# Density, linear thermal expansion coefficient at 300 K, band gap and mean nearest-neighbour distance of crystals of space group P-4m2 that contain antimony

Below, 9 crystals of space group P-4m2 that contain antimony are listed together with their density, linear thermal expansion coefficient at 300 K, band gap and mean nearest-neighbour distance. All values were obtained from calculations with PBEsol in VASP 6.6.1.

```
crystal	density (g/cm³)	linear thermal expansion at 300 K (×10⁻⁶/K)	band gap (eV)	mean nearest-neighbour distance (Å)
Mg2Ag2BiSb	7.035	17	0.00	2.8236
LuYPt2Sb2	10.900	9	0.15	2.8048
YScPt2Sb2	9.615	9	0.61	2.7671
Mg2AgPdSb2	6.531	14	0.00	2.7290
LuYNi2Sb2	8.585	10	0.24	2.6929
Al3GaSb4	4.539	5	0.78	2.6639
AlGa3Sb4	5.218	6	0.28	2.6516
NbVFe2Sb2	8.441	7	0.22	2.5112
GaBSb2	5.888	6	0.00	2.4046
```

A general tendency is observed for the linear thermal expansion coefficient at 300 K and the mean nearest-neighbour distance to rise together. One departure is seen for Mg2AgPdSb2, whose linear thermal expansion coefficient at 300 K of 14 ×10⁻⁶/K is larger than the 9 ×10⁻⁶/K of LuYPt2Sb2, while its mean nearest-neighbour distance of 2.7290 Å is smaller than the 2.8048 Å of LuYPt2Sb2. A further exception is formed by NbVFe2Sb2 and Al3GaSb4: NbVFe2Sb2 has the larger linear thermal expansion coefficient at 300 K of the two (7 ×10⁻⁶/K against 5 ×10⁻⁶/K), yet its mean nearest-neighbour distance is smaller than that of Al3GaSb4 (2.5112 Å against 2.6639 Å). Values of linear thermal expansion coefficient at 300 K extend from 5 ×10⁻⁶/K, calculated for Al3GaSb4, up to 17 ×10⁻⁶/K, calculated for Mg2Ag2BiSb. A mean linear thermal expansion coefficient at 300 K of 6 ×10⁻⁶/K is found for the 3 crystals that contain gallium. The others average 11 ×10⁻⁶/K.